Calculated minimum optical phonon frequency and shear modulus for crystals of two elements

The table below lists the minimum optical phonon frequency and shear modulus of 8 crystals of two elements, all calculated with rigid-ion Morse in LAMMPS.

| crystal | min. optical phonon at Γ (cm⁻¹) | shear modulus (GPa) |
|---|---|---|
| SnO2 (rutile) | 171.4 | 116.68 |
| Sc2O3 (R-3c) | 257.9 | 99.19 |
| GeO2 (rutile) | 217.8 | 164.22 |
| SiO2 (rutile) | 265.1 | 144.49 |
| SnO2 (Pa-3) | 129.3 | 129.17 |
| ZrO2 (I4_1/amd) | 193.9 | 69.05 |
| TiO2 (Pbcn) | 222.1 | 111.75 |
| ZrO2 (Pca2_1) | 183.8 | 154.28 |

The minimum optical phonon frequency spans from 129.3 cm⁻¹ for SnO2 (Pa-3) up to 265.1 cm⁻¹ for SiO2. In this set, the minimum optical phonon frequency does not follow the shear modulus in any recognisable way. If we change only one element and move it down its group, the minimum optical phonon frequency falls at each step: SiO2 265.1 cm⁻¹, GeO2 217.8 cm⁻¹, SnO2 (rutile) 171.4 cm⁻¹.